Lattice parameter c and volume per atom for a set of crystals of space group P6_222

The following table summarises the lattice parameter c and volume per atom of 6 crystals of space group P6_222, each calculated with AM05 as implemented in SIESTA 5.4.2.

<table>
<tr><th>crystal</th><th>c (Å)</th><th>volume per atom (Å³)</th></tr>
<tr><td>CO2</td><td>4.649</td><td>8.16</td></tr>
<tr><td>WSi2</td><td>6.607</td><td>13.27</td></tr>
<tr><td>SiO2</td><td>5.564</td><td>13.82</td></tr>
<tr><td>GeO2</td><td>5.961</td><td>16.58</td></tr>
<tr><td>TiO2</td><td>6.277</td><td>19.69</td></tr>
<tr><td>SnO2</td><td>6.648</td><td>22.76</td></tr>
</table>

The volume per atom is largest for SnO2 (22.76 Å³) and smallest for CO2 (8.16 Å³). In most cases, a larger lattice parameter c goes together with a larger volume per atom.

The trend does not hold for WSi2 and GeO2. Although WSi2 has the larger lattice parameter c of the two (6.607 Å against 5.961 Å), its volume per atom is smaller than that of GeO2 (13.27 Å³ against 16.58 Å³). WSi2 and SnO2 have nearly the same lattice parameter c (6.607 Å and 6.648 Å), but their volume per atom differs clearly: 13.27 Å³ for WSi2 and 22.76 Å³ for SnO2.